### Computed density of states near the Fermi level and work function for films with (101) faces

Here we compare 13 films with (101) faces by their density of states near the Fermi level and work function. Every value comes from an LDA calculation in GPAW. All calculations start from crystal structures that PBEsol has already relaxed.

| crystal | crystal structure | film | DOS within 0.2 eV of the Fermi level (states/eV per atom) | work function (eV) |
|---|---|---|---|---|
| LuScSb(101) | – | 7 Å, Lu at the surface | 1.7 | 3.4 |
| Sc2Sb(101) | – | 7 Å, Sc at the surface | 1.3 | 2.9 |
| BaRu2SbAs(101) | – | 8 Å, Sb at the surface | 1.0 | 4.6 |
| BaRu2BiAs(101) | – | 8 Å, Bi at the surface | 1.0 | 4.4 |
| RbFe2As2(101) | I4/mmm | 10.7 Å | 0.9 | 4.2 |
| SrNi2Ge2(101) | I4/mmm | 11.5 Å | 0.7 | 4.6 |
| AgO(101) | – | 8 Å, O at the surface | 0.6 | 5.8 |
| TiH2(101) | I4/mmm | 7.6 Å | 0.5 | 4.5 |
| WGe2(101) | – | 12 Å, Ge at the surface | 0.4 | 5.0 |
| Al4CuPt(101) | P4/mmm | 10.1 Å | 0.4 | 4.3 |
| Al2Cu(101) | I4/mcm | 11.3 Å | 0.4 | 4.7 |
| Ag3SeO2(101) | – | 8 Å, Se at the surface | 0.4 | 5.4 |
| W2Ge3As(101) | – | 12 Å, As at the surface | 0.3 | 5.0 |

Between W2Ge3As(101), at 0.3 states/eV per atom, and LuScSb(101), at 1.7 states/eV per atom, lie the densities of states near the Fermi level of all the other crystals. Sort the crystals by density of states near the Fermi level, and their work functions mostly run the other way. The trend does not hold for BaRu2SbAs(101) and Al4CuPt(101). The density of states near the Fermi level of BaRu2SbAs(101) (1.0 states/eV per atom) exceeds that of Al4CuPt(101) (0.4 states/eV per atom), while the work function of BaRu2SbAs(101) (4.6 eV) is larger than the 4.3 eV of Al4CuPt(101). Split the table in two: 3 crystals contain antimony and average a density of states near the Fermi level of 1.3 states/eV per atom, and the remaining ones average 0.6 states/eV per atom.